# A table of films with (11-20) faces that contain sulfur with ionisation energy, electron affinity, mean nearest-neighbour distance and band gap

Here are 19 films with (11-20) faces that contain sulfur. We calculated their ionisation energy, electron affinity, mean nearest-neighbour distance and band gap with PBEsol, using VASP.

```
crystal            crystal structure                   film  ionisation energy (eV)  electron affinity (eV)  mean nearest-neighbour distance (Å)  band gap (eV)
Pb5Te2Se2S(11-20)                R3m                  4.4 Å                   4.785                     3.4                                2.821          1.374
RbGdS2(11-20)                   R-3m                  4.1 Å                   4.966                     2.8                                2.769          2.123
Pb5Se2S3(11-20)                 R-3m                  8.5 Å                   4.655                     3.5                                2.765          1.151
NaYbS2(11-20)                   R-3m                  5.8 Å                   4.602                     2.8                                2.631          1.773
Mg3HgTe3S(11-20)                P3m1                  4.5 Å                   5.688                     3.3                                2.596          2.408
Mg2SeS(11-20)                   R-3m                  9.4 Å                   4.891                     3.8                                2.546          1.066
Sr2SO(11-20)                    R-3m                  7.8 Å                   4.186                     1.9                                2.481          2.293
LiScS2(11-20)                  P-6m2                 17.4 Å                   5.032                     3.8                                2.475          1.199
CdHgS2(11-20)                   P3m1                  6.2 Å                   5.938                     4.3                                2.468          1.664
ZnCdHgS3(11-20)                 P3m1                  6.0 Å                   5.828                     4.3                                2.379          1.569
MgZnSeS(11-20)                   R3m                  6.0 Å                   5.900                     3.4                                2.355          2.466
Zn2CdSeS2(11-20)                P3m1                  5.9 Å                   5.871                     3.9                                2.338          2.009
Zn4TeS3(11-20)                  P3m1                  5.9 Å                   5.704                     3.5                                2.309          2.175
Zn2SeS(11-20)                    R3m                  5.8 Å                   5.811                     3.7                                2.303          2.096
Zn3HgS4(11-20)                  P3m1                  5.8 Å                   6.068                     3.9                                2.294          2.142
ScCuS2(11-20)                   P3m1                  7.4 Å                   5.032                     3.6                                2.282          1.392
ZnS(11-20)                  wurtzite                  7.6 Å                   6.200                     3.5                                2.263          2.731
Be3HgSe2S2(11-20)                R3m                  9.1 Å                   5.298                     3.9                                2.169          1.366
Zn2Cd2S3O(11-20)                   –  8 Å, O at the surface                   5.908                     4.1                                2.154          1.785
```

Now compare the mean nearest-neighbour distance with the ionisation energy. A larger mean nearest-neighbour distance mostly comes with a lower ionisation energy. Here's an exception. The mean nearest-neighbour distance of CdHgS2(11-20), 2.468 Å, is larger than the 2.169 Å of Be3HgSe2S2(11-20). Even so, the ionisation energy of CdHgS2(11-20) is higher: 5.938 eV, where Be3HgSe2S2(11-20) has 5.298 eV. Sr2SO(11-20) and CdHgS2(11-20) have nearly equal mean nearest-neighbour distances, 2.481 Å and 2.468 Å. Their ionisation energies differ clearly, 4.186 eV and 5.938 eV. For the mean nearest-neighbour distance, the two ends are Pb5Te2Se2S(11-20) at 2.821 Å and Zn2Cd2S3O(11-20) at 2.154 Å.